**Results for crystals that contain silicon: densities of states near the Fermi level**

For 6 crystals that contain silicon I computed the densities of states near the Fermi level with LDA in Quantum ESPRESSO. The table gives the results. The crystal structures had been relaxed with rev-vdW-DF2 before these calculations. The mean atomic mass is not a calculated result but follows from the formula.

| crystal | DOS within 0.2 eV of the Fermi level (states/eV per atom) | mean atomic mass (u) |
|---|---|---|
| SnGeSiC (R3m) | 0.37 | 57.86 |
| Si2SnPbC2 (P3m1) | 0.29 | 67.68 |
| SiPbSe3 (R3m) | 0.25 | 94.44 |
| Si5SnC4 (R3m) | 0.20 | 30.72 |
| Hf2Si3GeC4 (R3m) | 0.18 | 56.19 |
| Si2C3 (R3m) | 0.13 | 18.44 |

The highest density of states near the Fermi level I found is that of SnGeSiC (0.37 states/eV per atom). The lowest density of states near the Fermi level is that of Si2C3 (0.13 states/eV per atom). In general, where the density of states near the Fermi level is higher, the mean atomic mass tends to be higher too. An exception to this tendency: SnGeSiC has a density of states near the Fermi level of 0.37 states/eV per atom, above the 0.25 states/eV per atom of SiPbSe3, but its mean atomic mass (57.86 u) is lower than that of SiPbSe3 (94.44 u). Split by whether they contain tin, the crystals give mean densities of states near the Fermi level of 0.29 states/eV per atom (the 3 that do) and 0.19 states/eV per atom (the rest).